Listed below are 7 films with (100) faces together with their density of states near the Fermi level and work function, as calculated with PBEsol using SIESTA. Before these calculations, all structures were relaxed with PBE.

```
crystal        crystal structure    film  DOS within 0.2 eV of the Fermi level (states/eV per atom)  work function (eV)
HfNiSi2(100)              Pmn2_1   5.8 Å                                                        0.6               4.195
Si2C(100)                   Imm2   4.8 Å                                                        0.5               5.129
VReSi4(100)                 C2/m  15.4 Å                                                        0.4               4.457
Mg4ZnPd(100)                C2/m  10.0 Å                                                        0.3               2.682
La2Sb(100)                I4/mmm   7.0 Å                                                        1.5               2.160
TiNbO4(100)                 Cmmm  10.0 Å                                                        0.5               4.775
Co2NiSi6(100)               Immm   7.6 Å                                                        0.5               4.925
```

Among these crystals, Si2C(100) has the largest work function, at 5.129 eV, and La2Sb(100) the smallest, at 2.160 eV. Knowing the work function of a crystal in this table gives no clear indication of its density of states near the Fermi level. Of the crystals in the table, 4 contain silicon. Their mean work function is 4.676 eV, against 3.206 eV for the others.